### Results for crystals of space group P3m1: elastic constant C11, shear modulus and band gap

For 9 crystals of space group P3m1, the table gives the elastic constant C11, shear modulus and band gap as calculated with PBE. The calculations were run in the unnamed plane-wave code.

\begin{tabular}{lrrr}
\hline
crystal & C11 (GPa) & shear modulus (GPa) & band gap (eV) \\
\hline
Si2Ge2SnC & 80.2 & 26.49 & 0.000 \\
Ga2InAs2P & 108.5 & 35.03 & 0.000 \\
In3Sb2As & 69.0 & 19.83 & 0.000 \\
AlGa2SbAs2 & 100.0 & 32.80 & 0.000 \\
Ga5In3N8 & 250.0 & 75.97 & 0.313 \\
AlGaIn2P4 & 119.8 & 37.23 & 0.678 \\
Ga3InP4 & 131.6 & 43.37 & 0.802 \\
LiCuCl2 & 49.7 & 9.96 & 1.429 \\
MgZn2S3 & 107.6 & 26.93 & 2.231 \\
\hline
\end{tabular}

At 250.0 GPa, the elastic constant C11 of Ga5In3N8 is the highest in this set, while LiCuCl2 has the lowest elastic constant C11, 49.7 GPa. As a general tendency, the elastic constant C11 and the shear modulus rise together: crystals whose elastic constant C11 is higher usually have a higher shear modulus. This does not hold for MgZn2S3 and AlGa2SbAs2. Although MgZn2S3 has the higher elastic constant C11 of the two (107.6 GPa against 100.0 GPa), its shear modulus is lower, at 26.93 GPa against 32.80 GPa.